### Table of formation energy and band gap for crystals of space group Cc

The table below lists the formation energy and band gap of 11 crystals of space group Cc, calculated with PBE in VASP.

| crystal | formation energy (eV/atom) | band gap (eV) |
|---|---|---|
| TaAlN2O | -1.6289 | 3.1 |
| AsPO5 | -1.4531 | 2.7 |
| AlGaS3 | -0.8556 | 2.1 |
| Al3AsP2 | -0.5797 | 1.5 |
| MgZn3O4 | -1.7481 | 1.3 |
| Ga3As2P | -0.3681 | 0.6 |
| AlGa2Sb3 | -0.1606 | 0.2 |
| ZrHf3N2 | -1.2574 | 0.0 |
| In2SbAs | -0.1492 | 0.0 |
| FeCoB2 | -0.3618 | 0.0 |
| NbAlBi | 0.0561 | 0.0 |

Sorting the table by formation energy shows the band gap generally decreasing, with some exceptions. The tendency does not hold for Ga3As2P and ZrHf3N2. The formation energy is -0.3681 eV/atom for Ga3As2P and -1.2574 eV/atom for ZrHf3N2, while the band gap is 0.6 eV and 0.0 eV respectively, so the band gap of Ga3As2P is larger.